**Calculated band gap and ionisation energy for films with (110) faces**

The table lists band gap and ionisation energy for 11 films with (110) faces. All values were calculated with rSCAN in GPAW 26.7.0. All crystals were relaxed with PBEsol first.

| crystal | crystal structure | film | band gap (eV) | ionisation energy (eV) |
|---|---|---|---|---|
| ZnSnAs2(110) | I-42d | 6.2 Å | 0.147 | 5.14 |
| GaCuSe2(110) | I-42d | 5.9 Å | 0.771 | 5.55 |
| GaP(110) | zinc blende | 9.6 Å | 1.218 | 5.66 |
| SiGe(110) | zinc blende | 7.8 Å, H-capped | 1.470 | 4.77 |
| AlP(110) | zinc blende | 11.6 Å | 1.558 | 6.07 |
| CdTe(110) | zinc blende | 11.4 Å | 1.720 | 5.54 |
| Ge(110) | diamond | 4.0 Å, H-capped | 2.115 | 5.12 |
| GeS2(110) | I-42d | 9.8 Å | 2.263 | 6.96 |
| Na2Te(110) | antifluorite | 10.2 Å | 2.555 | 4.93 |
| LiH(110) | rock salt | 4.2 Å | 2.977 | 4.22 |
| LiCl(110) | rock salt | 5.4 Å | 5.271 | 6.71 |

GeS2(110) has the highest ionisation energy in the table, 6.96 eV. LiH(110) has the lowest, 4.22 eV. Across these crystals, band gap does not follow ionisation energy in any clear way.